We calculated the maximum zone-centre phonon frequency without LO shift and elastic constant C13 of 9 crystals that contain fluorine with SevenNet-0, using SevenNet 0.13.0. The results are shown in the table below.

\begin{tabular}{lrr}
\hline
crystal & max. phonon at Γ, no LO shift (cm⁻¹) & C13 (GPa) \\
\hline
Cs2LiFeF6 (P-3m1) & 513.5 & 7.73 \\
ZrPbS2F2 (P4mm) & 343.8 & 15.65 \\
ThCs2F6 (P-62m) & 424.9 & 18.08 \\
Pb2ClF3 (R3m) & 293.8 & 23.27 \\
Pb2SbF (P4/mmm) & 87.7 & 31.85 \\
LiMg5O3F5 (R3m) & 629.9 & 40.75 \\
LuAgF4 (R-3m) & 435.9 & 44.87 \\
ScCuF4 (R-3m) & 428.5 & 47.56 \\
Cu2PF (P-4m2) & 367.1 & 98.69 \\
\hline
\end{tabular}

It is natural to ask whether the elastic constant C13 and the maximum zone-centre phonon frequency without LO shift are linked. For the crystals in this table, there is no clear sign that they are. Among these crystals, the elastic constant C13 is highest for Cu2PF, where it reaches 98.69 GPa. It is lowest for Cs2LiFeF6, at 7.73 GPa.